This table holds density and volume per atom for 6 crystals with the hcp structure, all calculated in the unnamed code at the revPBE level.

| crystal | density (g/cm³) | volume per atom (Å³) |
|---|---|---|
| Rb | 1.43 | 99.5 |
| Bi | 10.75 | 32.3 |
| Mo | 9.78 | 16.3 |
| Os | 21.95 | 14.4 |
| Co | 8.82 | 11.1 |
| Be | 1.85 | 8.1 |

Rb has the largest volume per atom, 99.5 Å³. Be has the smallest, 8.1 Å³. No clear link between density and volume per atom appears in these data. For reference: density equals mean atomic mass over volume per atom. Mass in u over volume in Å³, times 1.6605, yields g/cm³. revPBE usually gives volumes slightly larger than measured, and so densities slightly too low.